# Formation energy and volume per atom of crystals of space group Cc that contain phosphorus

For 12 crystals of space group Cc that contain phosphorus, the formation energy and volume per atom were calculated with MACE-MPA-0. The calculations were done in MACE 0.3.16. The table shows the results.

<table>
<tr><th>crystal</th><th>formation energy (eV/atom)</th><th>volume per atom (Å³)</th></tr>
<tr><td>Ga3As2P</td><td>-0.385</td><td>22.634</td></tr>
<tr><td>Ga3AsP2</td><td>-0.411</td><td>21.741</td></tr>
<tr><td>Ge2PNO</td><td>-0.431</td><td>17.060</td></tr>
<tr><td>AlGa2P3</td><td>-0.489</td><td>20.959</td></tr>
<tr><td>VMnPN</td><td>-0.520</td><td>11.355</td></tr>
<tr><td>Al2AsP</td><td>-0.558</td><td>21.942</td></tr>
<tr><td>Al3AsP2</td><td>-0.585</td><td>21.496</td></tr>
<tr><td>Nb2AsP</td><td>-0.815</td><td>16.454</td></tr>
<tr><td>BiPO5</td><td>-1.616</td><td>14.593</td></tr>
<tr><td>AsPO5</td><td>-1.639</td><td>15.260</td></tr>
<tr><td>InP3O9</td><td>-2.255</td><td>13.991</td></tr>
<tr><td>AlP3O9</td><td>-2.522</td><td>12.196</td></tr>
</table>

Crystals with a higher formation energy tend to have a larger volume per atom as well. This is a general trend and not a strict rule. One exception can be seen when VMnPN is compared with AsPO5. VMnPN has the higher formation energy, -0.520 eV/atom against -1.639 eV/atom. But its volume per atom is smaller, 11.355 Å³ against 15.260 Å³.

A mean formation energy of -1.693 eV/atom is found for the 5 crystals that contain oxygen. The remaining crystals give a mean of -0.538 eV/atom. The highest formation energy in the table belongs to Ga3As2P (-0.385 eV/atom). The lowest formation energy belongs to AlP3O9 (-2.522 eV/atom).